### Crystals of space group C2 compared by effective electron mass, volume per atom, formation energy and band gap

The table lists the effective electron mass, volume per atom, formation energy and band gap of 17 crystals of space group C2, calculated with PBEsol in VASP.

```
crystal        electron mass (mₑ)  volume per atom (Å³)  formation energy (eV/atom)  band gap (eV)
Sc4ZnCdSe8                   1.22                 27.77                     -1.1253            1.8
GeSnSe2S2                    0.25                 27.09                     -0.2861            1.5
Na6HS2Cl                     0.48                 25.46                     -0.9034            2.6
HfTiZn2Cu4Se8                0.74                 21.95                     -0.5650            0.7
Zn3Si2GeP6                   0.20                 19.02                     -0.2408            0.6
NaCuH2S2                     0.57                 18.68                     -0.3631            2.4
ZrSiGe2O8                    0.64                 16.92                     -2.3457            4.4
TaNbAg2O6                    0.74                 16.05                     -1.9720            1.5
ZrSi2O6                      0.60                 15.70                     -2.9986            5.2
Si2GePbO8                    0.80                 15.17                     -1.9883            2.0
Al3BiO6                      0.65                 13.82                     -2.5171            3.5
LaYSi2O7                     0.55                 13.64                     -3.3083            4.8
MgGe3O7                      0.30                 11.17                     -1.9362            2.8
SnCO4                        0.43                 10.81                     -1.1496            1.3
Si2CO6                       0.53                 10.37                     -2.2314            6.1
GeC3O8                       0.87                  8.88                     -1.1540            4.2
SiC3O8                       1.77                  8.67                     -1.4248            6.6
```

As a tendency, the band gap is smaller where the formation energy is higher. The tendency does not hold for SiC3O8 against Al3BiO6. With a formation energy of -1.4248 eV/atom against -2.5171 eV/atom, SiC3O8 still has a band gap of 6.6 eV, which is larger than the 3.5 eV of Al3BiO6. Compare Na6HS2Cl with TaNbAg2O6 as well. The formation energy of Na6HS2Cl is higher (-0.9034 eV/atom versus -1.9720 eV/atom), while its band gap is larger (2.6 eV versus 1.5 eV), which is another exception. Zn3Si2GeP6 has the highest formation energy in the table, -0.2408 eV/atom. LaYSi2O7 has the lowest formation energy, -3.3083 eV/atom.